### Crystals of three elements, calculated volume per atom and density

Values of volume per atom and density for 9 crystals of three elements are given below. They were calculated with UPET 0.3.1 at the PET-MAD-S 1.6 level. Mean atomic masses are given from the formula and are not calculation results.

| crystal | structure | volume per atom (Å³) | density (g/cm³) | mean atomic mass (u) |
|---|---|---|---|---|
| ZrSi3O8 | Cmmm | 9.004 | 4.66 | 25.29 |
| Sc2AlN3 | C2/c | 10.362 | 4.24 | 26.49 |
| MgZnO2 | Pmm2 | 11.824 | 4.27 | 30.42 |
| SnSiO4 | Pnc2 | 9.760 | 5.98 | 35.13 |
| Si8Ge7C | Amm2 | 19.642 | 3.94 | 46.57 |
| MgCuBi | half-Heusler | 21.415 | 7.67 | 98.94 |
| GaHgSe2 | I4/mcm | 24.679 | 7.20 | 107.06 |
| Sr4PdPb | Pmn2_1 | 35.928 | 5.12 | 110.68 |
| ZrTiIr4 | F-43m | 16.336 | 15.38 | 151.33 |

ZrTiIr4 and Si8Ge7C mark the two ends of the density range. The value is 15.38 g/cm³ for ZrTiIr4 and 3.94 g/cm³ for Si8Ge7C. Where the mean atomic mass is higher, the density is mostly higher too.

Compare Si8Ge7C with ZrSi3O8. The mean atomic mass is 46.57 u for Si8Ge7C and 25.29 u for ZrSi3O8. The density is 3.94 g/cm³ for Si8Ge7C and 4.66 g/cm³ for ZrSi3O8, so Si8Ge7C has the lower density despite its higher mean atomic mass. Density equals mean atomic mass over volume per atom. For Si8Ge7C the mass is larger, but the volume per atom is also larger: 19.642 Å³ compared with 9.004 Å³ for ZrSi3O8. The volume wins, so Si8Ge7C is less dense.